This table lists the density and volume per atom of 8 crystals of space group Cmmm, calculated with PBE in VASP 6.6.1. Mean atomic masses are included for reference. They follow from the formula of each crystal. PBE usually gives volumes slightly larger than measured, and so densities slightly too low.

```
crystal  density (g/cm³)  mean atomic mass (u)  volume per atom (Å³)
ScB2Sb3            6.114                 71.98                 19.55
GeSn2O3            6.481                 59.67                 15.29
Ga2SiS             4.533                 49.90                 18.28
MgCd2O3            4.909                 49.52                 16.75
Al5As              3.241                 34.97                 17.92
Sc2AlP3            2.858                 34.97                 20.32
Al2Si              2.475                 27.35                 18.35
AlC                2.932                 19.50                 11.04
```

Values of the density lie between 2.475 g/cm³, for Al2Si, and 6.481 g/cm³, for GeSn2O3. Across the table, the density mostly rises with the mean atomic mass, though not in every case. One case that departs from this is ScB2Sb3, whose mean atomic mass of 71.98 u exceeds the 59.67 u of GeSn2O3, while its density of 6.114 g/cm³ is lower than the 6.481 g/cm³ of GeSn2O3. Although its atoms are heavier, ScB2Sb3 is the less dense of the two, because they take up more room: 19.55 Å³ per atom against 15.29 Å³ for GeSn2O3. The mean density is 2.877 g/cm³ for the 4 crystals that contain aluminium and 5.509 g/cm³ for the rest of the table.